### The maximum zone-centre phonon frequency without LO shift and volume per atom of crystals that contain silver as calculated

Using UPET with PET-MAD-S 1.6+D3(BJ), the maximum zone-centre phonon frequency without LO shift and volume per atom were calculated for 12 crystals that contain silver, and the table below presents them side by side. Mean atomic mass is included for comparison, but it comes from the formula and not from the calculations.

| crystal | structure | max. phonon at Γ, no LO shift (cm⁻¹) | volume per atom (Å³) | mean atomic mass (u) |
|---|---|---|---|---|
| KAl2AgF8 | Cmmm | 678 | 12.34 | 29.41 |
| LiAgSb2F12 | R-3m | 703 | 16.95 | 36.64 |
| AgHF2 | R-3m | 1480 | 13.61 | 36.72 |
| LiAgCl2 | Pmn2_1 | 374 | 22.78 | 46.43 |
| GaAgO2 | P6_3/mmc | 687 | 11.84 | 52.40 |
| AlGaAg2S4 | I-4 | 430 | 21.02 | 55.09 |
| ScAg2AsS4 | P2/m | 297 | 18.97 | 57.98 |
| LuAgNF | R3m | 491 | 14.54 | 78.96 |
| CuAgBr2 | P-4m2 | 155 | 24.21 | 82.81 |
| AgBr | rock salt | 86 | 23.73 | 93.89 |
| In2Ag2Te3Se | C2 | 194 | 31.81 | 113.39 |
| AgAuIBr | P3m1 | 151 | 29.00 | 127.91 |

AgHF2 stands out with a maximum zone-centre phonon frequency without LO shift of 1480 cm⁻¹, the highest in the table, while the maximum zone-centre phonon frequency without LO shift of AgBr, at 86 cm⁻¹, is the lowest. Crystals with a higher maximum zone-centre phonon frequency without LO shift tend to have a lower mean atomic mass, although this is a tendency rather than a strict rule. A counterexample is provided by AgHF2, whose maximum zone-centre phonon frequency without LO shift of 1480 cm⁻¹ is higher than the 678 cm⁻¹ of KAl2AgF8, while its mean atomic mass (36.72 u) is nevertheless higher than the 29.41 u of KAl2AgF8. Likewise, LuAgNF has a higher maximum zone-centre phonon frequency without LO shift than LiAgCl2, at 491 cm⁻¹ compared with 374 cm⁻¹, and yet the mean atomic mass of LuAgNF (78.96 u) is higher than that of LiAgCl2 (46.43 u). Grouping the table in two, the 4 crystals that contain fluorine reach a mean maximum zone-centre phonon frequency without LO shift of 838 cm⁻¹, and the other crystals one of 297 cm⁻¹.